Electron affinity and ionisation energy of films that contain bismuth from calculation

Calculations with PBE in CP2K supplied the electron affinity and ionisation energy shown here for 9 films that contain bismuth. Geometries come from an earlier relaxation with PBEsol.

| crystal | crystal structure | film | electron affinity (eV) | ionisation energy (eV) |
|---|---|---|---|---|
| Na3Bi(110) | Fm-3m | 5.4 Å | 3.054 | 3.2 |
| K2ZnCdBi2(11-20) | P-6m2 | 4.8 Å | 2.522 | 3.5 |
| TiAlBi2O6(11-20) | R-3 | 5.5 Å | 3.470 | 3.5 |
| Pb2Bi2Te5(010) | Cm | 9.5 Å | 4.170 | 4.3 |
| B3BiSbAs(11-20) | P3m1 | 7.3 Å | 4.272 | 4.6 |
| BiSbTe2Se(010) | Cm | 8.5 Å | 4.292 | 4.7 |
| TaBiTe4(100) | Pmn2_1 | 5.8 Å | 4.423 | 4.7 |
| LiBiO3(11-20) | R-3c | 10.8 Å | 7.364 | 7.5 |
| BiVO4(100) | P4/nbm | 5.6 Å | 5.180 | 7.6 |

In general, a higher ionisation energy goes with a larger electron affinity in this table. Consider K2ZnCdBi2(11-20) and Na3Bi(110). Although the ionisation energy of K2ZnCdBi2(11-20) is higher (3.5 eV against 3.2 eV), its electron affinity is smaller: 2.522 eV against 3.054 eV.